# Band gap and effective hole mass of crystals that contain molybdenum

For this exercise we computed the band gap and effective hole mass of 11 crystals that contain molybdenum with LDA, using Quantum ESPRESSO, and collected the results in the following table. All calculations start from structures that were relaxed with PBE+D3(BJ) in a previous step. The mean atomic mass in the table is not a result of the calculations, since it follows directly from the chemical formula.

| crystal | band gap (eV) | mean atomic mass (u) | hole mass (mₑ) |
|---|---|---|---|
| MoTeSe (Cm) | 0.45 | 101 | 1.346 |
| Mo4TeSe7 (Pm) | 0.60 | 89 | 1.010 |
| MoSe2 (P6_3/mmc) | 0.68 | 85 | 0.905 |
| W3MoSe2S6 (Imm2) | 0.74 | 83 | 0.715 |
| WMoSeS3 (Cm) | 0.68 | 76 | 0.730 |
| MoSeS (R3m) | 0.61 | 69 | 0.760 |
| MoSeS (P6_3mc) | 0.62 | 69 | 0.784 |
| WMo3S8 (P-6m2) | 0.70 | 61 | 0.699 |
| WMo3S8 (Imm2) | 0.71 | 61 | 0.689 |
| WMoO4 (Cm) | 0.77 | 57 | 0.462 |
| MoS2 (P6_3/mmc) | 0.69 | 53 | 0.699 |

As for the effective hole mass, the two ends of the range are marked by MoTeSe with 1.346 mₑ and by WMoO4 with 0.462 mₑ. As a rule, though not without exceptions, the crystals whose band gap is larger are those whose effective hole mass is smaller. You can see an exception in MoSe2 and MoSeS (R3m): MoSe2 has the larger band gap of the two, 0.68 eV compared with 0.61 eV, and still its effective hole mass (0.905 mₑ) is larger than that of MoSeS (R3m) (0.760 mₑ). A mean effective hole mass of 0.659 mₑ is found for the 5 crystals that contain tungsten, against 0.917 mₑ for all the others.